**A table of band gaps for crystals that contain caesium**

Here we look at 10 crystals that contain caesium. Their band gaps, as listed below, are results of calculations with revPBE, performed in FLEUR MaX-R8.1. Before these calculations were made, the structures were relaxed with PBEsol. Only the mean atomic mass is not a calculated quantity here, as it follows from the formula.

| crystal | structure | band gap (eV) | mean atomic mass (u) |
|---|---|---|---|
| CsKB6H6 | F-43m | 4.7 | 17.35 |
| CsTiTlF6 | P3m1 | 4.1 | 55.46 |
| Cs2LiYCl6 | Fm-3m | 5.0 | 57.44 |
| CsAgF2 | P4/mmm | 1.6 | 69.69 |
| CsTlF2 | P4/mmm | 3.2 | 93.82 |
| CsGeI2Cl | P4/mmm | 0.3 | 98.96 |
| Cs2AgBiBr6 | Fm-3m | 1.2 | 106.21 |
| CsGeI2Br | P4/mmm | 0.3 | 107.85 |
| CsPbBr3 | cubic perovskite | 1.6 | 115.96 |
| CsBi2 | cubic Laves | 0.0 | 183.62 |

The table suggests an inverse connection between mean atomic mass and band gap. Crystals with a higher mean atomic mass usually show a smaller band gap. The trend does not hold for CsPbBr3 and CsGeI2Cl. Although the mean atomic mass of CsPbBr3 is higher (115.96 u compared with 98.96 u), its band gap of 1.6 eV is larger than the 0.3 eV of CsGeI2Cl. The band gap ranges from 0.0 eV for CsBi2 to 5.0 eV for Cs2LiYCl6. The 3 crystals that contain bromine have a mean band gap of 1.0 eV, while the others have a mean of 2.7 eV.